For 16 point defects in crystals that contain indium, I calculated the distance to the site's neighbours, maximum gap near the Fermi level and change in volume per atom with PBEsol as implemented in VASP 6.6.1. The results are collected in the following table.

| crystal | crystal structure | defect | mean distance to neighbours (Å) | max. gap near the Fermi level (eV) | change in volume (%) |
|---|---|---|---|---|---|
| AlGaInP3 | Imm2 | Sb-doped, cell of 30 atoms | 2.66 | 1.301 | 2.3 |
| AlInAsP | Pmn2_1 | 25% Sn | 2.63 | 0.694 | 1.1 |
| Al3InSb4 | P-43m | As-doped, cell of 32 atoms | 2.55 | 0.803 | -1.4 |
| AlGaIn2P4 | P-4m2 | Hg-doped, cell of 32 atoms | 2.52 | 1.013 | 1.1 |
| AlIn2N3 | P3m1 | S-doped, cell of 36 atoms | 2.48 | 0.232 | 3.5 |
| In5AgSe8 | P-42m | Zn-doped, cell of 28 atoms | 2.47 | 0.460 | -1.8 |
| YSc2InN4 | I4/mmm | C-doped, cell of 32 atoms | 2.33 | 0.262 | 0.6 |
| ScIn3O6 | R3 | 16.7% Cd | 2.28 | 1.865 | 1.1 |
| AlGaInN3 | P3m1 | 25% Cd | 2.20 | 0.779 | 3.2 |
| In2CdO4 | spinel | Sb-doped, cell of 28 atoms | 2.18 | 0.656 | 1.9 |
| AlGa2In3N6 | P3m1 | Cd-doped, cell of 36 atoms | 2.18 | 0.306 | 0.0 |
| ScZnInO4 | R3m | Sn-doped, cell of 28 atoms | 2.16 | 1.478 | 0.9 |
| NbInC2 | P6_3mc | N-doped, cell of 32 atoms | 2.15 | 0.475 | -0.6 |
| Ga2InN3 | Cmc2_1 | Mg-doped, cell of 24 atoms | 2.08 | 1.136 | -1.6 |
| ScInO3 | R3c | Ti-doped, cell of 40 atoms | 2.03 | 2.962 | -0.8 |
| ScInCu2O4 | P2/m | Pd-doped, cell of 32 atoms | 2.00 | 0.653 | 0.1 |

The maximum gap near the Fermi level and the distance to the site's neighbours do not appear to be related in any clear way here. The smallest maximum gap near the Fermi level in this set is that of S-doped AlIn2N3 (0.232 eV), and the largest is that of Ti-doped ScInO3 (2.962 eV).